The table lists the ionisation energy, layer spacing, electron affinity and mean nearest-neighbour distance of 13 sheets that contain sulfur. All values were calculated with r2SCAN+D3(BJ) in GPAW.

```
crystal                         form  ionisation energy (eV)  layer spacing (Å)  electron affinity (eV)  mean nearest-neighbour distance (Å)
Bi2S3         turned 180°, S over Bi                   6.341             9.4125                   5.219                                 2.77
SnS2                        3 layers                   7.060             5.9803                   5.259                                 2.57
Hf3SeS5                     2 layers                   6.535             5.9837                   5.093                                 2.55
SrBiS2F                     2 layers                   5.250            14.0016                   4.381                                 2.55
InS                         3 layers                   6.245             8.1931                   4.566                                 2.52
Mo2Se3S                     2 layers                   5.093             6.3933                   3.954                                 2.46
TiS2                        3 layers                   6.065             5.7237                   5.879                                 2.42
Al2SeS    parallel, Se over a hollow                   6.001             8.0899                   3.962                                 2.38
GaS              parallel, S over Ga                   6.214             7.7900                   3.794                                 2.34
GeS2                        3 layers                   5.923             5.5390                   4.284                                 2.24
ScAgP2S6                    2 layers                   6.378             6.4518                   4.145                                 2.16
SiS2                        3 layers                   5.863             5.5477                   3.896                                 2.15
ZnPS3                       2 layers                   6.311             6.4615                   3.686                                 2.13
```

The largest mean nearest-neighbour distance in the table belongs to Bi2S3, with 2.77 Å. The smallest belongs to ZnPS3, with 2.13 Å. The table shows a tendency. A larger mean nearest-neighbour distance usually comes with a larger electron affinity. SrBiS2F does not fit this pattern when set beside TiS2. Its mean nearest-neighbour distance is larger, 2.55 Å against 2.42 Å. Its electron affinity is smaller, 4.381 eV against 5.879 eV.